The electronic permittivity and volume per atom of crystals that contain hafnium

For 7 crystals that contain hafnium, the electronic permittivity and volume per atom were calculated with PBE, using VASP 6.6.1, and are collected in the table below.

| crystal | electronic relative permittivity | volume per atom (Å³) |
|---|---|---|
| HfTiGe2O8 (Immm) | 5.347 | 10.77 |
| Mg2HfTiO6 (P4mm) | 3.821 | 13.51 |
| Y2HfTiO7 (Cm) | 3.843 | 15.75 |
| Sr2HfTiO6 (Fm-3m) | 5.173 | 13.17 |
| Hf2GeSnO8 (Immm) | 4.621 | 11.96 |
| ZrHfO4 (P-4m2) | 5.256 | 11.38 |
| HfSn3O8 (P2) | 4.685 | 12.40 |

Of the crystals in the table, Y2HfTiO7 has the largest volume per atom (15.75 Å³) and HfTiGe2O8 has the smallest volume per atom (10.77 Å³). On the whole, the electronic permittivity and the volume per atom move in opposite directions: where the electronic permittivity is higher, the volume per atom is mostly smaller. Compare Sr2HfTiO6 with Hf2GeSnO8: the electronic permittivity is higher for Sr2HfTiO6 (5.173) than for Hf2GeSnO8 (4.621), while the volume per atom of Sr2HfTiO6 (13.17 Å³) is larger than that of Hf2GeSnO8 (11.96 Å³). This is an exception to the tendency.

The densities are slightly too low as a rule, since PBE usually gives volumes slightly larger than measured.